The density, shear modulus, elastic constant C44 and elastic constant C11 of crystals of space group P3m1 that contain selenium

The table below listed the density, shear modulus, elastic constant C44 and elastic constant C11 of 10 crystals of space group P3m1 that contain selenium, all calculated with SevenNet-0+D3(BJ) in SevenNet.

| crystal | density (g/cm³) | shear modulus (GPa) | C44 (GPa) | C11 (GPa) |
|---|---|---|---|---|
| Hg4TeSe3 | 7.819 | 3.7 | 4.3 | 49.7 |
| Ga2Tl2TeSe3 | 6.529 | 7.4 | 3.0 | 52.0 |
| Cd4TeSeS2 | 5.291 | 11.0 | 9.5 | 64.0 |
| Al4Te2SeS | 3.766 | 13.5 | 9.2 | 66.6 |
| HfPtSnSe6 | 7.601 | 13.6 | 6.6 | 88.1 |
| GaIn3Se3S | 5.159 | 14.2 | 8.2 | 71.5 |
| Ga7InSe7S | 4.928 | 16.2 | 8.0 | 80.9 |
| Mg4TeSe3 | 3.483 | 17.3 | 14.9 | 77.1 |
| Zn4TeSeS2 | 4.934 | 19.4 | 16.1 | 93.0 |
| ZrSeS | 4.902 | 22.2 | 12.4 | 107.4 |

Reading down the column, we found the highest density for Hg4TeSe3 (7.819 g/cm³) and the lowest density for Mg4TeSe3 (3.483 g/cm³). As a rule, though not without exceptions, the crystals with the higher elastic constant C44 were those with the lower density. One exception was Cd4TeSeS2. Its elastic constant C44 of 9.5 GPa was higher than the 8.0 GPa of Ga7InSe7S, but its density of 5.291 g/cm³ was higher than the 4.928 g/cm³ of Ga7InSe7S. Taking only the 6 crystals that contain sulfur, we obtained a mean density of 4.830 g/cm³, compared with 6.358 g/cm³ for all others.